## A look at the lattice parameter c and density of states near the Fermi level of crystals of space group I4/mmm that contain silicon

Using the unnamed code and r2SCAN, I worked out the lattice parameter c and density of states near the Fermi level of 6 crystals of space group I4/mmm that contain silicon. The results are gathered in the table.

| crystal | c (Å) | DOS within 0.2 eV of the Fermi level (states/eV per atom) |
|---|---|---|
| WSi2 | 7.80 | 0.07 |
| ThAu2Si2 | 10.09 | 0.28 |
| TaNi2Si2 | 9.90 | 0.46 |
| HfNi2Si2 | 9.62 | 0.49 |
| NbNi2Si2 | 9.93 | 0.54 |
| ZrNi2Si2 | 9.64 | 0.55 |

ThAu2Si2 has the largest lattice parameter c here (10.09 Å), while WSi2 sits at the other end with 7.80 Å. The density of states near the Fermi level tells me little about the lattice parameter c here. The two do not seem to be related in any clear way.